Calculated density of states near the Fermi level and formation energy: crystals of space group P6/mmm that contain nickel

For 7 crystals of space group P6/mmm that contain nickel, we calculated the density of states near the Fermi level and formation energy with LDA, using SIESTA 5.4.2. The results are collected in the table. The column with the mean atomic mass was not calculated in the simulations but taken from the formula of each crystal.

\begin{tabular}{lrrr}
\hline
crystal & DOS within 0.2 eV of the Fermi level (states/eV per atom) & formation energy (eV/atom) & mean atomic mass (u) \\
\hline
AlNi & 0.37 & -0.5596 & 42.84 \\
NiGe & 0.61 & -0.2324 & 65.66 \\
InNi & 0.46 & -0.1562 & 86.76 \\
Ni3Sn2Sb & 0.65 & -0.1146 & 89.21 \\
Ni3AuSn2 & 0.56 & -0.0241 & 101.74 \\
Ni3CuSn2 & 0.48 & 0.0568 & 79.51 \\
NiAu & 1.11 & 0.3956 & 127.83 \\
\hline
\end{tabular}

If you compare the mean atomic mass and the formation energy column, you will see that a higher mean atomic mass mostly goes with a higher formation energy. Ni3Sn2Sb and Ni3CuSn2 go against this tendency. The mean atomic mass is 89.21 u for Ni3Sn2Sb and 79.51 u for Ni3CuSn2, so it is higher for Ni3Sn2Sb, but the formation energy of Ni3Sn2Sb is lower: -0.1146 eV/atom compared with 0.0568 eV/atom. The formation energy ranges from -0.5596 eV/atom for AlNi to 0.3956 eV/atom for NiAu.